We report longitudinal speed of sound and lattice parameter c of 7 crystals of space group I4/mmm that contain phosphorus, all computed with PBEsol using Quantum ESPRESSO 7.5.

<table>
<tr><th>crystal</th><th>longitudinal speed of sound (km/s)</th><th>c (Å)</th></tr>
<tr><td>YRu2P2</td><td>6.5</td><td>9.49</td></tr>
<tr><td>BaFe2P2</td><td>5.5</td><td>12.11</td></tr>
<tr><td>CaRu2P2</td><td>6.2</td><td>9.64</td></tr>
<tr><td>SrRh2P2</td><td>4.8</td><td>11.70</td></tr>
<tr><td>BaRh2P2</td><td>4.9</td><td>12.58</td></tr>
<tr><td>LaNi2P2</td><td>6.0</td><td>9.52</td></tr>
<tr><td>SrFe2P2</td><td>5.8</td><td>11.10</td></tr>
</table>

- YRu2P2 has the highest longitudinal speed of sound (6.5 km/s), SrRh2P2 the lowest (4.8 km/s).
- Crystals with a higher longitudinal speed of sound mostly have a smaller lattice parameter c.
- Compared with SrRh2P2, BaFe2P2 has a higher longitudinal speed of sound, 5.5 km/s against 4.8 km/s, but a larger lattice parameter c, 12.11 Å against 11.70 Å.